Computed minimum direct gaps for a set of crystals that contain phosphorus

Listed below are the minimum direct gaps of 16 crystals that contain phosphorus, as obtained from calculations at the LDA level with VASP. Prior to these calculations, all structures were relaxed with r2SCAN. The column for mean atomic mass is derived from the chemical formulae rather than from the calculations.

```
crystal,structure,mean atomic mass (u),minimum direct gap (eV)
RuPSe,P2_1/c,70.34,0.8
GaIn3P4,P3m1,67.26,0.3
GaIn2P3,P3m1,65.38,0.4
HgP4,P2_1/c,64.90,0.6
AlGa3As3P,Pmm2,61.49,0.8
Al2GaInSbP3,P1,56.65,0.6
AlGa2InP4,R3m,50.64,0.8
Sr3Si2P4,C2/c,49.21,1.0
K4CdP2,R-3m,47.25,0.8
KInP2S7,C2,40.03,2.0
ZnSiP2,I-42d,38.85,1.2
Al5GaP4N2,Cm,29.71,0.2
AlBPN,Pmc2_1,20.69,1.0
Na3PO4,Pnma,20.49,3.7
Al2B3P2N3,Cm,19.04,1.5
Li3PO4,Pnma,14.47,5.9
```

- On the whole, a higher mean atomic mass is accompanied by a smaller minimum direct gap.
- RuPSe and Al5GaP4N2 go against this tendency. RuPSe has the higher mean atomic mass of the two (70.34 u against 29.71 u). Yet its minimum direct gap is larger: 0.8 eV against 0.2 eV.
- The mean minimum direct gap is 0.5 eV for the 6 entries that contain gallium and 1.9 eV for all other entries.